Results for crystals that contain palladium: formation energy and density of states near the Fermi level

I've put the formation energy and density of states near the Fermi level of 19 crystals that contain palladium into the table below. The figures come from PBEsol calculations run in Quantum ESPRESSO. The mean atomic mass follows from the formula alone and needs no calculation of this kind.

\begin{tabular}{lrrrr}
\hline
crystal & structure & mean atomic mass (u) & formation energy (eV/atom) & DOS within 0.2 eV of the Fermi level (states/eV per atom) \\
\hline
CoNi2PdB4 & Pm & 41 & -0.23 & 0.519 \\
ZrPdSi4 & Amm2 & 52 & -0.34 & 0.513 \\
LiPd & R-3m & 57 & -0.40 & 0.340 \\
CoNi2Pd & P3m1 & 71 & 0.09 & 1.369 \\
MnFeNi3Pd3 & Amm2 & 76 & -0.09 & 0.671 \\
VPd & P4/mmm & 79 & -0.22 & 0.921 \\
FePd & P4/mmm & 81 & -0.05 & 0.637 \\
NiPdPt2Si4 & Pm & 83 & -0.67 & 0.259 \\
Ni2Pd4Ge3 & Amm2 & 85 & -0.43 & 0.319 \\
VPd3 & I4/mmm & 93 & -0.27 & 0.834 \\
Pd5PtGe3 & Amm2 & 105 & -0.57 & 0.237 \\
PdPt3Si3Ge & Pm & 106 & -0.66 & 0.242 \\
Ag3Pd3Sb2 & I-4m2 & 111 & -0.20 & 0.490 \\
PdSn & Pnma & 113 & -0.58 & 0.234 \\
NiAuPdSn & P3m1 & 120 & -0.06 & 0.505 \\
PdPtGe & Amm2 & 125 & -0.50 & 0.241 \\
HfInPd2 & Heusler & 127 & -0.73 & 0.576 \\
Fe2Pd3Pt3 & P4mm & 127 & -0.14 & 1.000 \\
PdPtSnSb & P3m1 & 135 & -0.51 & 0.432 \\
\hline
\end{tabular}

Of all the crystals here, CoNi2Pd has the highest density of states near the Fermi level (1.369 states/eV per atom) and PdSn the lowest (0.234 states/eV per atom). On the whole, crystals with a higher formation energy also have a higher density of states near the Fermi level, though not without exceptions. There are exceptions, such as Ni2Pd4Ge3 compared with HfInPd2. The formation energy is higher for Ni2Pd4Ge3, at −0.43 eV/atom rather than −0.73 eV/atom, and yet the density of states near the Fermi level is lower, at 0.319 states/eV per atom rather than 0.576 states/eV per atom. Comparing NiAuPdSn with VPd3 turns up another exception. The formation energy of NiAuPdSn is higher at −0.06 eV/atom, against −0.27 eV/atom for VPd3, whereas its density of states near the Fermi level is lower, at 0.505 states/eV per atom against 0.834 states/eV per atom.